Crystals that contain iron: mean nearest-neighbour distance and density

For 10 crystals that contain iron, the table gives mean nearest-neighbour distance and density. Everything in it was computed with EAM in LAMMPS. The mean atomic mass doesn't come out of the calculations at all. It is fixed by the formula.

```json
[
  {"crystal": "Fe4CoNi (Pm)", "mean atomic mass (u)": 57, "mean nearest-neighbour distance (Å)": 2.46, "density (g/cm³)": 8.2},
  {"crystal": "FeNi (Pmma)", "mean atomic mass (u)": 57, "mean nearest-neighbour distance (Å)": 2.50, "density (g/cm³)": 8.3},
  {"crystal": "FeCo2 (P-6m2)", "mean atomic mass (u)": 58, "mean nearest-neighbour distance (Å)": 2.51, "density (g/cm³)": 8.6},
  {"crystal": "FeCo2Ni5 (Pm)", "mean atomic mass (u)": 58, "mean nearest-neighbour distance (Å)": 2.49, "density (g/cm³)": 8.8},
  {"crystal": "Fe3Ni2Pt (P3m1)", "mean atomic mass (u)": 80, "mean nearest-neighbour distance (Å)": 2.44, "density (g/cm³)": 11.6},
  {"crystal": "FeAg (CsCl type)", "mean atomic mass (u)": 82, "mean nearest-neighbour distance (Å)": 2.66, "density (g/cm³)": 9.4},
  {"crystal": "Fe3Ni3Pt2 (Pmmm)", "mean atomic mass (u)": 92, "mean nearest-neighbour distance (Å)": 2.53, "density (g/cm³)": 13.1},
  {"crystal": "FeCoNiPt (P4/mmm)", "mean atomic mass (u)": 92, "mean nearest-neighbour distance (Å)": 2.48, "density (g/cm³)": 12.9},
  {"crystal": "Fe2NiPdPt2 (Cm)", "mean atomic mass (u)": 111, "mean nearest-neighbour distance (Å)": 2.58, "density (g/cm³)": 14.4},
  {"crystal": "FeCuPt2 (P4/mmm)", "mean atomic mass (u)": 127, "mean nearest-neighbour distance (Å)": 2.62, "density (g/cm³)": 16.5}
]
```

FeCuPt2 has the highest density in the table (16.5 g/cm³), and Fe4CoNi has the lowest density (8.2 g/cm³). Broadly, the crystals with a higher density are the ones with a higher mean atomic mass, though there are exceptions.

One exception is Fe3Ni2Pt compared with FeAg: the density of Fe3Ni2Pt is higher (11.6 g/cm³ against 9.4 g/cm³), but its mean atomic mass is lower, at 80 u against 82 u. Why is FeAg less dense when its atoms are heavier? They take up more room, 14.46 Å³ per atom versus 11.48 Å³ for Fe3Ni2Pt, and with density being mean atomic mass divided by volume per atom, that's the whole story. Taking the 5 crystals that contain platinum as one group, their mean density is 13.7 g/cm³, while the other crystals average 8.7 g/cm³.